Listed in the table are the Young's modulus and volume per atom of 13 crystals that contain iridium, computed with PBE using the VASP 6.6.1 code.

| crystal | structure | Young's modulus (GPa) | volume per atom (Å³) |
|---|---|---|---|
| Co3IrSi4 | R3 | 253.7 | 11.63 |
| CuIr | P4/mmm | 196.1 | 13.43 |
| PtIrWMo | Pmm2 | 439.6 | 15.24 |
| NiIrW2 | Pmmm | 348.1 | 14.39 |
| LiIn2Ir | Heusler | 104.0 | 17.46 |
| Ir2SiGe | P2_1 | 179.1 | 14.25 |
| TiAlIr | P3m1 | 144.9 | 15.39 |
| PdIr3 | Cu3Au type | 364.4 | 14.67 |
| Co2Ir | CdI2 type | 327.3 | 12.44 |
| Ir3Si | Cu3Au type | 351.0 | 14.05 |
| TaCo2Ir | P4/mmm | 381.1 | 13.14 |
| Ni3Ir | Cu3Au type | 278.3 | 11.81 |
| PdIr | WC type | 208.0 | 14.86 |

There is no obvious tendency connecting volume per atom and Young's modulus in this table, so one cannot be used to guess the other.

PBE usually gives volumes slightly larger than measured, and so densities that are slightly too low.